The table lists elastic constant C13, elastic constant C33, bulk modulus and volume per atom for 12 crystals that contain tellurium, calculated with LDA in CP2K 2026.2.

| crystal | C13 (GPa) | C33 (GPa) | bulk modulus (GPa) | volume per atom (Å³) |
|---|---|---|---|---|
| GaTe (P6_3/mmc) | 10.34 | 33 | 27.6 | 29.35 |
| In2Te5 (I4/m) | 10.66 | 59 | 23.1 | 32.84 |
| Tl2Te5 (I4/m) | 12.14 | 49 | 22.8 | 33.26 |
| Ga2TeSe (R3m) | 13.30 | 32 | 30.2 | 26.33 |
| MoTeSe (P-6m2) | 14.26 | 52 | 49.2 | 22.16 |
| Sn2TeSeS2 (P3m1) | 19.48 | 39 | 38.6 | 24.46 |
| ZnCdTe2 (P3m1) | 31.06 | 94 | 48.8 | 30.36 |
| ZnCd2Te3 (P3m1) | 32.15 | 83 | 47.6 | 31.43 |
| Zn4TeSe3 (P3m1) | 38.04 | 128 | 65.8 | 23.17 |
| Hg5TeSe4 (I-4m2) | 49.25 | 63 | 54.7 | 29.27 |
| ZrSnTe (P4/nmm) | 51.64 | 193 | 97.6 | 23.19 |
| CrAgTeSe (R3m) | 61.57 | 162 | 72.8 | 21.99 |

- As a rule, though not without exceptions, a crystal with a higher elastic constant C13 also has a higher bulk modulus.
- Not every pair follows this. For Tl2Te5 the elastic constant C13 is 12.14 GPa, for GaTe it is 10.34 GPa, yet the bulk modulus of Tl2Te5, at 22.8 GPa, is lower than the 27.6 GPa of GaTe.
- The bulk modulus spans 22.8 GPa (Tl2Te5) to 97.6 GPa (ZrSnTe).